Calculated elastic constant C33, elastic constant C44 and formation energy of crystals of space group R-3m

This table holds calculated elastic constant C33, elastic constant C44 and formation energy for 9 crystals of space group R-3m. I ran the calculations in UPET at the PET-OMAD-S+D3(BJ) level.

| crystal | C33 (GPa) | C44 (GPa) | formation energy (eV/atom) |
|---|---|---|---|
| Hf3Ge3N8 | 446.5 | 103 | −0.9261 |
| Y2Al5InN8 | 518.3 | 128 | −1.2400 |
| Sc5Al2N7 | 460.2 | 153 | −1.9741 |
| ScGaN2 | 411.3 | 87 | −1.2412 |
| YScGa2N4 | 374.6 | 72 | −1.1339 |
| Y2ScGaN4 | 356.3 | 83 | −1.5692 |
| Sc3In2N5 | 375.7 | 117 | −1.3039 |
| YScAl2N4 | 479.5 | 132 | −1.6520 |
| GaAlN2 | 583.8 | 136 | −0.8870 |

I find that a higher elastic constant C33 usually goes with a higher elastic constant C44 here. I note Y2Al5InN8 and Sc5Al2N7 as one departure from the rule. The elastic constant C33 of Y2Al5InN8 (518.3 GPa) is higher than that of Sc5Al2N7 (460.2 GPa), and still its elastic constant C44, 128 GPa, is lower than 153 GPa.